The formation energy, transverse speed of sound and elastic constant C44 given below for 8 crystals of space group P4/mmm come from calculations with PBE in VASP. Calculations of this kind leave open whether every crystal here can be made, and some of them exist only on paper.

```
crystal    formation energy (eV/atom)  transverse speed of sound (km/s)  C44 (GPa)
ZnSnPF                         -0.677                               2.0         17
BaSn2PbO6                      -1.759                               3.2         81
MgSnS2                         -0.796                               2.9         25
CsCdIBr2                       -1.231                               1.5          8
HfSiCN                         -0.409                               3.6         76
Sc2PCl3                        -1.596                               3.6         18
TiAlCo2                        -0.540                               3.7        106
TiAl2PbO6                      -2.191                               4.1        108
```

Across this set, knowing the formation energy of a crystal says little about its elastic constant C44. Of all the crystals listed, HfSiCN has the highest formation energy (-0.409 eV/atom) and TiAl2PbO6 the lowest (-2.191 eV/atom).